## Density, maximum zone-centre phonon frequency without LO shift, minimum optical phonon frequency and volume per atom for crystals that contain cobalt

Calculated values of density, maximum zone-centre phonon frequency without LO shift, minimum optical phonon frequency and volume per atom for 13 crystals that contain cobalt follow. Method: PET-OMat-S. Program: UPET.

| crystal | structure | density (g/cm³) | max. phonon at Γ, no LO shift (cm⁻¹) | min. optical phonon at Γ (cm⁻¹) | volume per atom (Å³) |
|---|---|---|---|---|---|
| CoNi2Pt3 | P2/m | 15.778 | 236.73 | 63.81 | 13.36 |
| CoRu | P4/mmm | 10.920 | 187.93 | 164.80 | 12.17 |
| In2Co3Pd3Bi2 | Pmm2 | 10.158 | 242.28 | 27.42 | 18.70 |
| NbCo2Mo | P4mm | 9.179 | 223.55 | 143.75 | 13.87 |
| MnFe2CoNi8 | Pmm2 | 8.670 | 282.23 | 111.22 | 11.09 |
| VCo2MoAs4 | P-6m2 | 7.858 | 296.00 | 92.22 | 14.91 |
| FeCoB | Amm2 | 7.838 | 532.22 | 154.46 | 8.87 |
| Co7PdSi4 | Pmm2 | 7.705 | 438.84 | −122.81 | 11.34 |
| Ga3CoCu | P3m1 | 7.577 | 253.91 | 117.11 | 14.54 |
| MnAl5Co2CuPt | Pm | 7.329 | 379.13 | 87.87 | 12.83 |
| HfCo2WO8 | Amm2 | 6.178 | 892.01 | 69.71 | 13.62 |
| Al5Co2Ni3 | Cmmm | 6.002 | 361.29 | 53.19 | 11.87 |
| LiCo2O4 | spinel | 4.830 | 610.58 | 133.56 | 9.27 |

As a rule, the density is lower where the maximum zone-centre phonon frequency without LO shift is higher. FeCoB and Al5Co2Ni3 run against the tendency. FeCoB has the higher maximum zone-centre phonon frequency without LO shift, 532.22 cm⁻¹ against 361.29 cm⁻¹, yet the higher density, 7.838 g/cm³ against 6.002 g/cm³. Another exception concerns VCo2MoAs4, whose maximum zone-centre phonon frequency without LO shift of 296.00 cm⁻¹ is higher than the 253.91 cm⁻¹ of Ga3CoCu, but whose density of 7.858 g/cm³ is higher than the 7.577 g/cm³ of Ga3CoCu. Phonon frequencies listed as negative are imaginary. A structure with such a mode is not stable in the form given. Whether each of these crystals can be made is not settled by such calculations, and some are known only on paper.